What follows are the calculated ionisation energy and band gap of 7 sheets that contain boron. The method was PBE+D3(BJ), and the program was Quantum ESPRESSO.

| crystal | ionisation energy (eV) | band gap (eV) |
|---|---|---|
| BSb | 4.5 | 0.3 |
| BAs | 4.9 | 0.8 |
| BP | 5.1 | 0.9 |
| AlB3P2N2 | 5.3 | 1.7 |
| AlBN2 | 5.3 | 3.3 |
| Hg3B2O6 | 6.5 | 3.5 |
| BN | 5.8 | 4.6 |

Of all the crystals here, BN has the largest band gap, at 4.6 eV. BSb has the smallest, at 0.3 eV. As a rule, the band gap is larger where the ionisation energy is higher. Hg3B2O6 and BN go against this tendency. Hg3B2O6 has the higher ionisation energy, 6.5 eV against 5.8 eV. Yet its band gap is smaller, 3.5 eV against 4.6 eV. Split the table in two. The 3 crystals that contain nitrogen average 3.2 eV in band gap, and the remaining ones average 1.4 eV.